For 7 crystals of space group Pm that contain tellurium we calculated band gaps with LDA, using GPAW, and collected the results in the table. These calculations start from structures that had already been relaxed with PBEsol. The mean atomic mass needs no calculation, since the formula already fixes it.

```
crystal        mean atomic mass (u)  band gap (eV)
MgCd3Te4                        109          0.891
Ge3SnTe4                        106          0.242
Pt4Te2Se3S3                     114          0.000
Mg3Zn5Cd2Te10                    95          1.001
Mg2ZnCdTe4                       92          1.119
Pd2PtSnTe4                      130          0.000
Sn2TeS                           99          0.000
```

A mean band gap of 1.004 eV holds for the 3 crystals that contain cadmium, compared with 0.060 eV for the others. Crystals with a higher mean atomic mass mostly have a smaller band gap. MgCd3Te4 and Sn2TeS go against this. The mean atomic mass is 109 u for MgCd3Te4 and 99 u for Sn2TeS, while the band gap is 0.891 eV for MgCd3Te4 and 0.000 eV for Sn2TeS, so MgCd3Te4 has the larger band gap despite its higher mean atomic mass.